# Volume per atom and density for crystals of space group C2/m, as calculated

Calculations with PBE in VASP give the volume per atom and density for the 9 crystals of space group C2/m in the table below. The mean atomic mass is fixed by the composition, so it is given here without any calculation.

```
crystal  mean atomic mass (u)  volume per atom (Å³)  density (g/cm³)
PbO2                    79.73                 14.95              8.9
Sn2H3Br                 53.39                 17.45              5.1
SiB5C                   13.45                  8.87              2.5
CuW2                   143.74                 14.88             16.0
TaW2N4                  86.38                 10.86             13.2
CuH8                     7.96                 10.16              1.3
Zr2B3                   42.98                 12.98              5.5
MgZr2O3                 42.46                 11.39              6.2
Al3B2P                  22.26                 13.57              2.7
```

- In most of the table, the mean atomic mass grows with the density, so that a higher density tends to come with a higher mean atomic mass.
- MgZr2O3 and Sn2H3Br go against the tendency. Although the density of MgZr2O3 is higher (6.2 g/cm³ versus 5.1 g/cm³), its mean atomic mass is lower than that of Sn2H3Br (42.46 u versus 53.39 u).
- Sn2H3Br is less dense than MgZr2O3 because its atoms take up more room, 17.45 Å³ per atom against 11.39 Å³. This more than makes up for their greater mass.
- Splitting the table in two, we find a mean density of 3.6 g/cm³ for the 3 crystals that contain boron and of 8.4 g/cm³ for the rest.
- Of all the crystals in the table, CuW2 has the highest density, 16.0 g/cm³, and CuH8 the lowest, 1.3 g/cm³.